### Crystals that contain gallium and their calculated formation energy and mean nearest-neighbour distance

The following table summarises the formation energy and mean nearest-neighbour distance of 11 crystals that contain gallium, each calculated with TPSS as implemented in VASP 6.6.1.

| crystal | structure | formation energy (eV/atom) | mean nearest-neighbour distance (Å) |
|---|---|---|---|
| LiGaInPt | F-43m | -0.5101 | 2.761 |
| Ga4CO4 | Cmc2_1 | -1.4086 | 1.893 |
| Y2GaN3 | Cm | -1.1053 | 2.111 |
| AlGa2SbN2 | P3m1 | -0.4193 | 2.082 |
| ZnGa4CdO8 | F-43m | -1.7611 | 2.018 |
| GaIn5As6 | Cm | -0.2163 | 2.586 |
| GaIn3Se4 | I-42m | -0.4973 | 2.695 |
| Ga2In4As3P3 | Cm | -0.2263 | 2.502 |
| Ga2TeSe | P4/mmm | -0.0824 | 3.017 |
| Sc2GaInO6 | P-6m2 | -2.5958 | 2.044 |
| SrGaCuP2 | I-4m2 | -0.5826 | 2.605 |

- Looking down the table, one sees that the formation energy mostly follows the mean nearest-neighbour distance: crystals with a larger mean nearest-neighbour distance usually have a higher formation energy.
- A comparison of LiGaInPt with GaIn5As6 runs against this tendency: LiGaInPt has a larger mean nearest-neighbour distance (2.761 Å against 2.586 Å), and yet its formation energy, -0.5101 eV/atom, is lower than the -0.2163 eV/atom of GaIn5As6.
- Although the mean nearest-neighbour distance of AlGa2SbN2 (2.082 Å) is close to that of Sc2GaInO6 (2.044 Å), the two differ clearly in formation energy, with -0.4193 eV/atom and -2.5958 eV/atom.
- The formation energy is highest for Ga2TeSe (-0.0824 eV/atom) and lowest for Sc2GaInO6 (-2.5958 eV/atom).

Calculations of this kind do not show whether all of these crystals can be made, and some of them exist only on paper.